The following table reports calculated values of the formation energy and density of states near the Fermi level for 15 crystals of space group P3m1 that contain antimony, obtained at the PBEsol level in GPAW.

```
crystal	formation energy (eV/atom)	DOS within 0.2 eV of the Fermi level (states/eV per atom)
FeNiSbI	0.1286	1.01
MnSiSb2	0.3936	0.50
CuSbTe2	0.1272	0.45
NiAuSnSb	-0.2488	0.42
AgAuPd2Sb2	-0.1361	0.42
CuAgPdSb	0.1009	0.40
AuPdSnSb	-0.3372	0.40
InNi2CuSb	-0.1532	0.36
AuSbTe2	0.1523	0.34
InCuAuSb	-0.1306	0.31
CaGaAgSb2	-0.3474	0.29
BSbN2	0.2560	0.23
GaInSbP	-0.1683	0.16
CaAlCuSb2	-0.3787	0.11
AlGaBSb3	0.1930	0.04
```

The formation energies do not follow the densities of states near the Fermi level in any recognisable way across these crystals.